The values below were calculated, not measured. They cover maximum shift of a host atom, maximum gap near the Fermi level and outward shift of the neighbours for 10 point defects in crystals that contain silicon and were obtained with PBE in VASP.

<table>
<tr><th>crystal</th><th>crystal structure</th><th>defect</th><th>max. shift of a host atom (Å)</th><th>max. gap near the Fermi level (eV)</th><th>mean outward shift of neighbours (Å)</th></tr>
<tr><td>Mg2SiSnN4</td><td>I-4</td><td>Mg-on-Si antisite, cell of 40 atoms</td><td>0.273</td><td>1.907</td><td>0.27</td></tr>
<tr><td>SiSnC2</td><td>P-4m2</td><td>Sn-on-Si antisite, cell of 32 atoms</td><td>0.228</td><td>1.225</td><td>0.23</td></tr>
<tr><td>Si7Sn</td><td>P-4m2</td><td>Sn-on-Si antisite (site 1 of 4), cell of 32 atoms</td><td>0.185</td><td>0.222</td><td>0.17</td></tr>
<tr><td>Al2SiO5</td><td>P-1</td><td>Al vacancy (site 3 of 4), cell of 31 atoms</td><td>0.212</td><td>4.847</td><td>0.16</td></tr>
<tr><td>VCoSi</td><td>half-Heusler</td><td>Co-on-V antisite, cell of 24 atoms</td><td>0.016</td><td>0.208</td><td>−0.02</td></tr>
<tr><td>Al4SiO8</td><td>C2/m</td><td>O vacancy (next to 4 Al), cell of 25 atoms</td><td>0.264</td><td>3.392</td><td>−0.04</td></tr>
<tr><td>SiSn3O8</td><td>Cmmm</td><td>O vacancy (next to 3 Sn), cell of 23 atoms</td><td>0.165</td><td>1.336</td><td>−0.10</td></tr>
<tr><td>SiO2</td><td>P4_12_12</td><td>Si vacancy, cell of 23 atoms</td><td>0.520</td><td>3.966</td><td>−0.16</td></tr>
<tr><td>SiC</td><td>P6_3mc</td><td>C-on-Si antisite (site 2 of 2), cell of 32 atoms</td><td>0.210</td><td>1.476</td><td>−0.18</td></tr>
<tr><td>Cd3SiO5</td><td>P4/nmm</td><td>O vacancy (1-fold site), cell of 35 atoms</td><td>0.493</td><td>1.164</td><td>−0.49</td></tr>
</table>

- Across these crystals, the outward shift of the neighbours showed no clear dependence on the maximum shift of a host atom.
- At the top of the range in outward shift of the neighbours stood the Mg-on-Si antisite in Mg2SiSnN4 with 0.27 Å, and at the bottom the O vacancy in Cd3SiO5 with −0.49 Å.
- With a maximum shift of a host atom of 0.212 Å, the Al vacancy in Al2SiO5 was close to the C-on-Si antisite in SiC at 0.210 Å. In outward shift of the neighbours, however, the two stood apart, at 0.16 Å and −0.18 Å.
- Of the crystals listed, 4 contain tin. Their mean outward shift of the neighbours was 0.14 Å, that of the others −0.12 Å.